Below are 13 films that contain indium. For each, the table gives band gap, surface energy and mean nearest-neighbour distance as calculated with PBE in Quantum ESPRESSO.

```json
[
  {"crystal": "La3ScIn2(10-10)", "crystal structure": "P-3m1", "film": "14.4 Å", "band gap (eV)": 0.0, "surface energy (J/m²)": 0.86, "mean nearest-neighbour distance (Å)": 3.2630},
  {"crystal": "In4AuIr(11-20)", "crystal structure": "R-3m", "film": "4.6 Å", "band gap (eV)": 0.0, "surface energy (J/m²)": 0.70, "mean nearest-neighbour distance (Å)": 2.7335},
  {"crystal": "In2AgSn(110)", "crystal structure": "P4/mmm", "film": "9.4 Å", "band gap (eV)": 0.0, "surface energy (J/m²)": 0.39, "mean nearest-neighbour distance (Å)": 3.0267},
  {"crystal": "LaIn3(111)", "crystal structure": "Cu3Au type", "film": "5.5 Å", "band gap (eV)": 0.0, "surface energy (J/m²)": 0.69, "mean nearest-neighbour distance (Å)": 3.1038},
  {"crystal": "InAgSn(010)", "crystal structure": "Cm", "film": "8.5 Å", "band gap (eV)": 0.0, "surface energy (J/m²)": 0.28, "mean nearest-neighbour distance (Å)": 2.8908},
  {"crystal": "Y2ScInN4(010)", "crystal structure": "Cm", "film": "5.1 Å", "band gap (eV)": 0.0, "surface energy (J/m²)": 2.18, "mean nearest-neighbour distance (Å)": 2.2000},
  {"crystal": "Ga2In3P5(100)", "crystal structure": "I-4m2", "film": "6.1 Å", "band gap (eV)": 0.5, "surface energy (J/m²)": 0.67, "mean nearest-neighbour distance (Å)": 2.4724},
  {"crystal": "CuInS2(110)", "crystal structure": "I-42d", "film": "9.9 Å", "band gap (eV)": 0.6, "surface energy (J/m²)": 0.39, "mean nearest-neighbour distance (Å)": 2.3250},
  {"crystal": "InBP2(11-20)", "crystal structure": "R3m", "film": "7.4 Å", "band gap (eV)": 0.6, "surface energy (J/m²)": 0.09, "mean nearest-neighbour distance (Å)": 2.0962},
  {"crystal": "AlGaIn2N4(010)", "crystal structure": "Cm", "film": "5.0 Å", "band gap (eV)": 0.6, "surface energy (J/m²)": 1.51, "mean nearest-neighbour distance (Å)": 1.9425},
  {"crystal": "Sc4InN5(001)", "crystal structure": "I4/m", "film": "9.1 Å", "band gap (eV)": 1.2, "surface energy (J/m²)": 1.05, "mean nearest-neighbour distance (Å)": 2.2060},
  {"crystal": "Al3GaIn2N6(10-10)", "crystal structure": "P31m", "film": "14.8 Å", "band gap (eV)": 1.3, "surface energy (J/m²)": 1.47, "mean nearest-neighbour distance (Å)": 1.9296},
  {"crystal": "In3AsPN(11-20)", "crystal structure": "P3m1", "film": "4.0 Å", "band gap (eV)": 1.4, "surface energy (J/m²)": 0.29, "mean nearest-neighbour distance (Å)": 2.3165}
]
```

The largest mean nearest-neighbour distance is that of La3ScIn2(10-10), at 3.2630 Å. The smallest mean nearest-neighbour distance is that of Al3GaIn2N6(10-10), at 1.9296 Å. The band gap mostly runs against the mean nearest-neighbour distance. A larger mean nearest-neighbour distance tends to mean a smaller band gap. In3AsPN(11-20) goes against this: its mean nearest-neighbour distance is larger than that of AlGaIn2N4(010) (2.3165 Å against 1.9425 Å), yet its band gap is larger (1.4 eV against 0.6 eV). Compare AlGaIn2N4(010) with Al3GaIn2N6(10-10). Mean nearest-neighbour distance: 1.9425 Å and 1.9296 Å, nearly the same. Band gap: 0.6 eV and 1.3 eV, clearly different.